Here we give calculated minimum optical phonon frequency, Young's modulus and elastic constant C33 for 11 crystals that contain copper. All values come from MACE-MPA-0 runs in MACE 0.3.16.

```
crystal     structure  min. optical phonon at Γ (cm⁻¹)  Young's modulus (GPa)  C33 (GPa)
Zr4Cu3Ir       P4/mmm                              -46                     92      137.8
TaCo3CuW          R3m                               20                    209      316.5
Cu2HgSiSe4      I-42m                               36                     55       67.2
LaCuPO           R-3m                               75                    125      200.8
Al4Cu            R-3m                               76                     75      117.4
Ni2CuRu           R3m                               90                    236      323.2
Ti2CoCuSb2        R3m                               95                    147      200.7
CuS          P4_2/mmc                              122                     24      174.1
CoCuRu           I4mm                              131                    223      248.5
Co3Ni3Cu2        P4mm                              136                    226      269.2
Ti2AlCu        I4/mmm                              148                    122      147.5
```

Broadly, a higher Young's modulus goes with a higher elastic constant C33 in this set. Despite a Young's modulus of 92 GPa, higher than the 24 GPa of CuS, Zr4Cu3Ir has an elastic constant C33 of 137.8 GPa, which is lower than the 174.1 GPa of CuS. Of all entries, Ni2CuRu has the highest elastic constant C33, at 323.2 GPa, and Cu2HgSiSe4 the lowest, at 67.2 GPa. Mean elastic constant C33: 258.7 GPa for the 4 crystals that contain cobalt, 166.9 GPa for the others. For the phonon table, negative values indicate imaginary frequencies, which tell us the structure is not stable in this arrangement.